Crystals of three elements: effective electron mass, minimum direct gap and volume per atom

For 16 crystals of three elements, the effective electron mass, minimum direct gap and volume per atom shown below come from calculations with r2SCAN, run in VASP 6.6.1.

```
crystal      structure  electron mass (mₑ)  minimum direct gap (eV)  volume per atom (Å³)
Cs2TeBr6         Fm-3m                0.46                      2.5                  37.6
BaMg2Sb2         P-3m1                0.34                      1.9                  32.7
AlGa2Sb3            Cm                0.05                      0.6                  29.1
ThPdSn    half-Heusler                0.27                      0.7                  26.0
NbTlPt    half-Heusler                0.19                      0.9                  20.7
SiGeO4              P1                0.58                      5.1                  18.0
Pb2OF2            Cmmm                0.24                      2.1                  17.8
GeSn6C5           P31m                0.06                      0.4                  17.8
CuCN              P6mm                0.35                      1.8                  15.8
Ge2SnO6             C2                0.40                      3.4                  14.7
AgC2N3            Cmcm                0.43                      3.5                  14.2
Zr3Si3N8           P-6                0.48                      2.6                  13.6
Ca4ZnO5         I4/mmm                0.49                      3.4                  13.1
PbSb2O6           R-3m                2.73                      3.0                  12.9
ZrHf3O8          P-4m2                1.07                      5.0                  11.0
Li7BiO6             R3                0.81                      2.8                   9.7
```

By and large, the larger the effective electron mass, the smaller the volume per atom. Cs2TeBr6 and GeSn6C5 go against this tendency. Cs2TeBr6 has the larger effective electron mass (0.46 mₑ against 0.06 mₑ), yet its volume per atom is larger than that of GeSn6C5: 37.6 Å³ compared with 17.8 Å³.